We report the distance to the site's neighbours, maximum gap near the Fermi level and substitution energy of 9 lead-doped crystals that contain sulfur. All values were obtained from r2SCAN+rVV10 calculations performed with the unnamed code.

```
crystal,crystal structure,defect,mean distance to neighbours (Å),max. gap near the Fermi level (eV),substitution energy (eV)
Cu2ZnSnS4,I-42m,"Pb-doped, cell of 40 atoms",2.77,0.3,1.8
HgS,zinc blende,"Pb-doped, cell of 32 atoms",2.80,0.4,-0.2
Cu3AsS4,Pmn2_1,"Pb-doped, cell of 32 atoms",2.80,0.5,1.0
Ga3InS4,P3m1,"Pb-doped, cell of 32 atoms",2.68,0.7,2.0
CuInS2,P-4m2,"Pb-doped, cell of 32 atoms",2.70,0.7,1.5
GaCuS2,I-42d,"Pb-doped, cell of 32 atoms",2.74,1.0,3.0
AlAgS2,P3m1,"Pb-doped, cell of 36 atoms",2.71,1.2,3.3
Ga2S3,Cc,"Pb-doped, cell of 30 atoms",2.68,1.4,2.2
ZnS,zinc blende,"Pb-doped, cell of 32 atoms",2.75,1.9,2.1
```

In general, the maximum gap near the Fermi level is larger where the substitution energy is higher, although the relation is not strict. One departure from the trend concerns Pb-doped Cu2ZnSnS4 and Pb-doped Cu3AsS4: the substitution energy of Pb-doped Cu2ZnSnS4 is higher (1.8 eV versus 1.0 eV), yet its maximum gap near the Fermi level (0.3 eV) is smaller than that of Pb-doped Cu3AsS4 (0.5 eV). Of all entries, Pb-doped ZnS shows the largest maximum gap near the Fermi level, 1.9 eV, whereas the maximum gap near the Fermi level of Pb-doped Cu2ZnSnS4, 0.3 eV, is the smallest.

Only neutral defects are treated, and the energies are referenced to the pure elements as the source and sink of exchanged atoms.